**Results for crystals of space group Pmmm: maximum zone-centre phonon frequency without LO shift, degree of spin polarisation near the Fermi level and minimum optical phonon frequency**

I ran PBEsol calculations in VASP for 13 crystals of space group Pmmm, and the table gives their maximum zone-centre phonon frequency without LO shift, degree of spin polarisation near the Fermi level and minimum optical phonon frequency.

```
crystal   max. phonon at Γ, no LO shift (cm⁻¹)  degree of spin polarisation (%)  min. optical phonon at Γ (cm⁻¹)
MnAlNiIr                                 362.4                             8.67                            146.4
Mn2AlAu                                  304.4                            46.29                            127.6
CoNiCu2                                  287.1                            67.14                            119.2
AlCoCu                                   428.6                            61.86                            117.5
Mn2PdPt                                  267.7                            29.40                            111.8
FeNi5                                    297.0                            70.50                            109.8
FeNi2                                    290.8                            64.54                            108.2
Co3Ni2Ru                                 266.2                            30.79                             95.5
FePdPt2                                  217.7                             3.75                             81.7
TiAlCoPt                                 372.3                            30.63                             73.8
AlFeRe2                                  372.9                             6.57                             66.5
MnAlNiAu                                 324.5                            69.27                             64.1
AlFePdRh                                 300.6                            58.04                             56.9
```

The degree of spin polarisation near the Fermi level does not follow the maximum zone-centre phonon frequency without LO shift in any clear way here. In this set, FeNi5 has the highest degree of spin polarisation near the Fermi level and FePdPt2 the lowest degree of spin polarisation near the Fermi level, with values of 70.50 % and 3.75 %. Crystals that contain platinum (3 of them) average 21.26 % in degree of spin polarisation near the Fermi level, while the others average 48.37 %.